The table lists the mean nearest-neighbour distance, surface energy, density of states near the Fermi level and band gap of 7 films with (001) faces, calculated with r2SCAN+rVV10 in the unnamed plane-wave code.

\begin{tabular}{lrrrrrr}
\hline
crystal & crystal structure & film & mean nearest-neighbour distance (Å) & surface energy (J/m²) & DOS within 0.2 eV of the Fermi level (states/eV per atom) & band gap (eV) \\
\hline
Hf2Cd(001) & I4/mmm & 13.7 Å & 3.0472 & 2.9 & 1.10 & 0.00 \\
ZrAg(001) & P4/nmm & 13.1 Å & 2.8794 & 2.7 & 0.99 & 0.00 \\
ZrRuP(001) & Pnma & 10.9 Å & 2.4808 & 2.7 & 0.68 & 0.00 \\
ThSb(001) & rock salt & 15.7 Å & 3.1264 & 0.8 & 0.60 & 0.00 \\
Ga4Ni3(001) & C2/m & 13.7 Å & 2.3729 & 1.5 & 0.47 & 0.00 \\
NiPdSiGe(001) & P2\_1/m & 12.0 Å & 2.3382 & 1.6 & 0.36 & 0.00 \\
Cu(001) & fcc & 3.6 Å & 2.4575 & 2.0 & 0.32 & 0.00 \\
\hline
\end{tabular}

With some exceptions, the crystals with higher densities of states near the Fermi level are also those with larger mean nearest-neighbour distances. ZrAg(001) and ThSb(001) run against this tendency. Although the density of states near the Fermi level of ZrAg(001) is higher, 0.99 states/eV per atom as against 0.60 states/eV per atom, its mean nearest-neighbour distance (2.8794 Å) is smaller than that of ThSb(001) (3.1264 Å).